**Electron affinity and surface energy of films that contain fluorine from calculation**

Below are 9 films that contain fluorine. For each one, Quantum ESPRESSO calculations at the PBEsol level give the electron affinity and surface energy shown.

| crystal | crystal structure | film | electron affinity (eV) | surface energy (J/m²) |
|---|---|---|---|---|
| KSbF6(001) | Fm-3m | 13.6 Å | 4.301 | 0.07 |
| CsRbSnF6(11-20) | P3m1 | 9.3 Å | 3.091 | 0.27 |
| PbBrF(100) | P4/nmm | 10.4 Å | 3.324 | 0.31 |
| CaCdF4(100) | C2/m | 12.5 Å | 3.722 | 0.40 |
| Ba2HF3(11-20) | R3m | 8.7 Å | 0.776 | 0.43 |
| NaZnF3(001) | Pnma | 8.1 Å | 3.572 | 0.50 |
| ZrNF(110) | half-Heusler | 3.6 Å | 2.139 | 0.68 |
| SrCa2F6(10-10) | P-3m1 | 13.6 Å | 1.323 | 0.74 |
| LiF(110) | rock salt | 4.3 Å | 1.113 | 0.89 |

In general, a higher surface energy goes with a smaller electron affinity in this table. The tendency breaks for CaCdF4(100) and CsRbSnF6(11-20). With 0.40 J/m² against 0.27 J/m², the surface energy of CaCdF4(100) is higher, yet its electron affinity (3.722 eV) is larger than that of CsRbSnF6(11-20) (3.091 eV). The trend also fails for ZrNF(110) and Ba2HF3(11-20). Here ZrNF(110) reaches a higher surface energy than Ba2HF3(11-20) does (0.68 J/m² and 0.43 J/m²), while the electron affinity of ZrNF(110) is larger than that of Ba2HF3(11-20) (2.139 eV and 0.776 eV). The electron affinity ranges from 0.776 eV for Ba2HF3(11-20) up to 4.301 eV for KSbF6(001).